### Electron affinity, minimum direct gap and ionisation energy of films with (10-10) faces

For 8 films with (10-10) faces, the electron affinity, minimum direct gap and ionisation energy were calculated with LDA using VASP, and the results are given below. The geometries are those obtained from an earlier relaxation with PBEsol.

| crystal | crystal structure | film | electron affinity (eV) | minimum direct gap (eV) | ionisation energy (eV) |
|---|---|---|---|---|---|
| ZnSe(10-10) | wurtzite | 3.5 Å | 3.73 | 2.19 | 5.92 |
| GaN(10-10) | wurtzite | 13.8 Å | 4.41 | 1.65 | 6.06 |
| ScAuO2(10-10) | P6_3/mmc | 13.9 Å | 3.59 | 2.01 | 5.46 |
| BP(10-10) | wurtzite | 11.0 Å | 4.72 | 1.46 | 5.19 |
| Na3Bi(10-10) | P6_3/mmc | 4.7 Å | 2.74 | 0.20 | 2.94 |
| InN(10-10) | wurtzite | 12.3 Å | 5.25 | 0.21 | 5.46 |
| CdTe(10-10) | wurtzite | 15.9 Å | 4.38 | 1.05 | 5.43 |
| CaLiP(10-10) | P-62m | 18.0 Å | 2.12 | 0.96 | 3.08 |

- In general, a larger minimum direct gap goes with a higher ionisation energy in this table, although the relation does not hold for every pair.
- Against this tendency, the ionisation energy of BP(10-10) (5.19 eV) is lower than that of InN(10-10) (5.46 eV), even though the minimum direct gap of BP(10-10) (1.46 eV) is larger than that of InN(10-10) (0.21 eV).
- At the upper end of the range of minimum direct gap lies ZnSe(10-10) with 2.19 eV. At the lower end lies Na3Bi(10-10) with 0.20 eV.